**Band gaps of crystals that contain oxygen**

VASP was used with r2SCAN+D3(BJ) to calculate band gaps. The calculations cover 10 crystals that contain oxygen. The table below gives the results. The crystal structures were relaxed beforehand with r2SCAN. Unlike the other values, the mean atomic mass requires no calculation. The formula determines it.

\begin{tabular}{lrrr}
\hline
crystal & structure & mean atomic mass (u) & band gap (eV) \\
\hline
SnSiO4 & P2 & 35 & 3.3 \\
SiO2 & C222\_1 & 20 & 6.3 \\
HgPbO3 & R32 & 91 & 0.0 \\
BaSrO2 & P-6m2 & 64 & 3.1 \\
SrSnO3 & I4/mcm & 51 & 2.5 \\
GeSnO4 & P2 & 43 & 2.6 \\
Li2SiO3 & Cmc2\_1 & 15 & 6.1 \\
SiGeSn2O8 & Pmmm & 39 & 1.8 \\
Na2La2Si3O10 & I4/mmm & 33 & 3.4 \\
Mg3Zn2O5 & R-3m & 28 & 3.6 \\
\hline
\end{tabular}

Crystals with a higher mean atomic mass mostly have a smaller band gap. BaSrO2 and SiGeSn2O8 are an example of an exception. Although the mean atomic mass of BaSrO2 is higher, at 64 u against 39 u, its band gap is larger, at 3.1 eV against 1.8 eV.